So far, 9 crystals of space group P-43m that contain tellurium have been calculated with PBEsol in Quantum ESPRESSO, and their density, lattice parameter a and band gap are listed in the table. The column of mean atomic masses follows from each formula and needs no calculation.

| crystal | mean atomic mass (u) | density (g/cm³) | a (Å) | band gap (eV) |
|---|---|---|---|---|
| Be4TeSe3 | 50.07 | 4.587 | 5.254 | 1.86 |
| MgBe3Te4 | 70.22 | 4.716 | 5.826 | 1.93 |
| Mg3BeTe4 | 74.04 | 4.068 | 6.230 | 2.37 |
| Na3CaYTe4 | 78.71 | 3.490 | 6.959 | 2.16 |
| Li2Zn3Te4 | 80.05 | 5.125 | 6.157 | 1.39 |
| MgMn3Te4 | 87.44 | 4.623 | 6.310 | 0.19 |
| MgCd3Te4 | 108.99 | 5.308 | 6.486 | 1.04 |
| Zn3PbTe4 | 114.22 | 5.908 | 6.356 | 0.00 |
| Cd3PbTe4 | 131.85 | 5.872 | 6.682 | 0.42 |

Looking across the table, lattice parameter a and mean atomic mass tend to rise together, although the trend is not strict. For Na3CaYTe4 and Zn3PbTe4, things go the other way: Na3CaYTe4 leads in lattice parameter a with 6.959 Å against 6.356 Å, but its mean atomic mass is lower, at 78.71 u compared with 114.22 u. The largest lattice parameter a in the table belongs to Na3CaYTe4, at 6.959 Å, and the smallest to Be4TeSe3, at 5.254 Å. On average, the lattice parameter a comes to 5.770 Å for the 3 crystals that contain beryllium, against 6.492 Å for the rest.